## Table of bulk modulus and transverse speed of sound: crystals that contain antimony

We calculated the bulk modulus and transverse speed of sound of 9 crystals that contain antimony with MACE-MPA-0, using MACE. The results are collected in the table.

```
crystal,bulk modulus (GPa),transverse speed of sound (km/s)
In3Ag3Sb2 (Pmm2),39,1.126
AlGaInSb2As (C222),50,1.604
AlGa4Sb5 (I-4),50,2.241
GaIn3SbP3 (Amm2),62,2.366
AlBSbP (I2_12_12_1),79,2.719
PbBiSbO6 (P312),80,2.251
GaB3Sb4 (P-43m),88,2.536
LaCd2SbO6 (R-3),126,2.913
Ba2AlSbO6 (Fm-3m),144,3.523
```

- No crystal in the table exceeds the bulk modulus of Ba2AlSbO6, which is 144 GPa, and none falls below that of In3Ag3Sb2, which is 39 GPa.
- On the whole, a higher bulk modulus goes together with a higher transverse speed of sound in this table.
- One exception is PbBiSbO6. Its bulk modulus is higher than that of GaIn3SbP3 (80 GPa against 62 GPa), and still its transverse speed of sound, at 2.251 km/s, is lower than that of GaIn3SbP3, at 2.366 km/s.
- If we separate the 3 crystals that contain oxygen from the rest, their mean bulk modulus is 117 GPa, against 61 GPa for the rest.